We have now calculated the transverse speed of sound and maximum zone-centre phonon frequency without LO shift for 16 crystals of three elements, using SevenNet-l3i5 in SevenNet 0.13.0, and the results are collected in the table.

\begin{tabular}{lrrr}
\hline
crystal & structure & transverse speed of sound (km/s) & max. phonon at Γ, no LO shift (cm⁻¹) \\
\hline
BaSnO3 & cubic perovskite & 3.62 & 565.4 \\
Sc3InO6 & Cm & 3.22 & 636.6 \\
VMoC & R3m & 2.92 & 611.9 \\
Zr3Hf2S10 & C2/m & 2.66 & 356.8 \\
Ge2OF5 & C2/m & 2.65 & 733.4 \\
Co6NiPt & P-6m2 & 2.53 & 276.9 \\
Ge2SeS & R-3m & 2.53 & 213.0 \\
SnSiO4 & C2 & 2.22 & 1130.5 \\
GaCo2As & P2\_1 & 2.18 & 301.5 \\
MgScGe & P6\_3/mmc & 2.12 & 273.5 \\
TaCuIr2 & P4/mmm & 2.09 & 173.2 \\
FePdSn2 & P6/mmm & 1.81 & 247.8 \\
ZnNiSn2 & P-3m1 & 1.71 & 210.5 \\
LuTeF & R-3m & 1.70 & 418.2 \\
In2CuSn2 & C2/c & 1.05 & 143.1 \\
ZnAlAu & half-Heusler & 1.00 & 186.6 \\
\hline
\end{tabular}

At the top end of the maximum zone-centre phonon frequency without LO shift column is SnSiO4 (1130.5 cm⁻¹), and at the bottom end is In2CuSn2 (143.1 cm⁻¹). On the whole, the transverse speed of sound follows the maximum zone-centre phonon frequency without LO shift upward, although some crystals may not fit the trend. The trend does not hold for LuTeF compared with Ge2SeS. With 418.2 cm⁻¹ against 213.0 cm⁻¹, LuTeF has the higher maximum zone-centre phonon frequency without LO shift, but its transverse speed of sound of 1.70 km/s is lower than that of Ge2SeS, which is 2.53 km/s. A further exception is SnSiO4 compared with BaSnO3. Although the maximum zone-centre phonon frequency without LO shift of SnSiO4 is higher (1130.5 cm⁻¹ versus 565.4 cm⁻¹), its transverse speed of sound is lower (2.22 km/s versus 3.62 km/s). The mean maximum zone-centre phonon frequency without LO shift is 766.5 cm⁻¹ among the 4 crystals that contain oxygen and 284.4 cm⁻¹ among those that don't.